**Crystals of space group C2/m: maximum atomic spin moments**

Here are maximum atomic spin moments for 18 crystals of space group C2/m. None of these are measured. They were calculated with PBEsol in Quantum ESPRESSO 7.5. Note on the mass column: it is taken from the formula, not from the calculations.

| crystal | max. spin moment of an atom (μB) | mean atomic mass (u) |
|---|---|---|
| MnCr2S4 | 3.58 | 41 |
| Li3Mn3SbO8 | 3.98 | 29 |
| Fe4Co | 2.48 | 56 |
| Sr2ZrRuO6 | 1.06 | 46 |
| Co7Rh | 1.83 | 64 |
| NaVS2 | 1.39 | 35 |
| Ti4Cr3N7 | 1.88 | 32 |
| Fe6Ru | 2.40 | 62 |
| MnIr | 2.61 | 124 |
| CoNi2 | 1.75 | 59 |
| CoIr2Ru3 | 0.89 | 124 |
| MnPb4Te3S2 | 4.13 | 133 |
| VMo2S4 | 1.13 | 53 |
| FeH4Cl2O2 | 3.29 | 18 |
| KBaFe4As4 | 1.29 | 70 |
| CoPt | 1.93 | 127 |
| MnAu | 3.56 | 126 |
| Mg2TiMnPt2O8 | 3.01 | 48 |

In this table, maximum atomic spin moment and mean atomic mass show no clear relation. MnCr2S4 and MnAu have nearly the same maximum atomic spin moment: 3.58 μB and 3.56 μB. Their mean atomic mass differs clearly: 41 u against 126 u. 6 crystals here contain manganese. Their mean maximum atomic spin moment is 3.48 μB. For the others, it is 1.78 μB. The largest maximum atomic spin moment in the table belongs to MnPb4Te3S2. The smallest belongs to CoIr2Ru3.